Calculated mean nearest-neighbour distance, minimum direct gap and density of crystals of four elements

For 19 crystals of four elements, we report the mean nearest-neighbour distance, minimum direct gap and density as obtained from calculations with optB88-vdW, run in CP2K 2026.2. Unlike the other columns, the mean atomic mass is not calculated in these runs. It is derived from the formula alone.

```
crystal,mean atomic mass (u),mean nearest-neighbour distance (Å),minimum direct gap (eV),density (g/cm³)
Al4SbAs2P (Cm),51.31,2.4585,1.056,3.496
GaInAsCl (R3m),73.73,2.6433,1.170,4.092
SrPbSbI (R3m),135.87,3.2319,1.368,5.677
AlBPN (P-6m2),20.69,1.8265,0.927,2.139
W3MoSe2S6 (P3m1),83.15,2.4479,0.965,7.258
Cd2Pb2TeS3 (R3m),107.88,2.7371,0.604,5.282
BiSbTeSe2 (R3m),123.26,2.9725,0.375,6.533
WMoTe2Se2 (P3m1),115.49,2.6410,0.992,7.904
Ge4Te2SeS (P2/m),82.09,2.8751,0.423,5.431
GaInAg2S4 (I-4),66.07,2.4117,0.497,4.596
CuBC4N4 (P-43m),17.84,1.2817,3.459,1.863
AlGaIn2P4 (Pm),56.28,2.4342,0.919,3.953
CsRbICl (P4mm),95.18,3.4750,4.064,3.331
Ge5Te2SeS2 (I4mm),76.14,2.6187,0.653,4.960
HfZnCu2S4 (I-42m),62.40,2.3484,1.170,5.103
Mo4TeSe4S3 (P3m1),76.96,2.5341,0.481,6.069
GeSnBi2Te5 (R3m),138.59,3.0638,0.402,6.534
Zr2BrN2Cl (Pmm2),54.30,2.3297,1.834,4.352
ZnHgPb6Te8 (P2/m),158.12,2.9963,0.443,7.347
```

Looking at the mean atomic mass and the density side by side, the two tend to increase together: a higher mean atomic mass mostly comes with a higher density. An example that runs the other way is CsRbICl, whose mean atomic mass of 95.18 u is higher than the 62.40 u of HfZnCu2S4, while its density, 3.331 g/cm³, is lower than the 5.103 g/cm³ found for HfZnCu2S4. Density is the mean atomic mass divided by the volume per atom, so CsRbICl can be less dense than HfZnCu2S4 while having heavier atoms, provided those atoms take up enough room. This is the case here, with a volume per atom of 47.452 Å³ for CsRbICl against 20.306 Å³ for HfZnCu2S4. Averaged over the 3 crystals that contain nitrogen, the density is 2.785 g/cm³. For the remaining crystals the mean is 5.473 g/cm³. The density is highest for WMoTe2Se2, with 7.904 g/cm³, and lowest for CuBC4N4, with 1.863 g/cm³.